# Band gap and ionisation energy of single layers

Listed below are band gap and ionisation energy of 12 single layers. Every value was calculated with WC using GPAW 26.7.0. The crystal structures were relaxed beforehand with another method, PBEsol.

| crystal | band gap (eV) | ionisation energy (eV) |
|---|---|---|
| MnBi2S4 | 0.755 | 5.458 |
| ZnBi2S4 | 1.117 | 6.005 |
| CdS | 0.752 | 5.226 |
| GeSnSe4 | 0.208 | 5.731 |
| PbO | 2.696 | 4.704 |
| InClO | 2.749 | 7.673 |
| Ga2SeS | 2.208 | 6.015 |
| SnS | 1.237 | 4.461 |
| WTeSe | 1.434 | 4.738 |
| ZrHfP2Cl2 | 1.156 | 5.876 |
| CrIBr2 | 1.417 | 5.910 |
| MoTeSe | 1.322 | 5.017 |

No clear link between the ionisation energy and the band gap can be seen here. With 2.749 eV, InClO has the largest band gap in the table, while GeSnSe4 has the smallest, 0.208 eV.